Calculated defect formation energy and density of states near the Fermi level of nitrogen interstitials

We calculate the defect formation energy and density of states near the Fermi level of 7 nitrogen interstitials with PBE, using CP2K 2026.2, and collect the results in the table below.

```
crystal	crystal structure	defect	defect formation energy (eV)	DOS within 0.4 eV of the Fermi level (states/eV per atom)
TiIr2RuO8	Cmm2	N interstitial, cell of 25 atoms	3.8	0.4
NbC	rock salt	N interstitial, cell of 33 atoms	3.6	0.3
NbWMoSi6	Imm2	N interstitial, cell of 28 atoms	2.1	0.2
NiSi2	fluorite	N interstitial, cell of 25 atoms	1.7	0.3
Ru	fcc	N interstitial, cell of 28 atoms	0.7	1.0
AlRu	CsCl type	N interstitial, cell of 33 atoms	0.6	0.7
Al4RhIr	I4/mmm	N interstitial, cell of 25 atoms	-1.0	0.3
```

- The density of states near the Fermi level ranges from 0.2 states/eV per atom for the N interstitial in NbWMoSi6 to 1.0 states/eV per atom for the N interstitial in Ru.
- No consistent trend links the density of states near the Fermi level to the defect formation energy among the crystals listed.
- Averaged over the 3 crystals that contain ruthenium, the density of states near the Fermi level is 0.7 states/eV per atom, compared with 0.3 states/eV per atom for the rest.

The energies given here are for neutral defects, with the pure elements as the source and sink of atoms.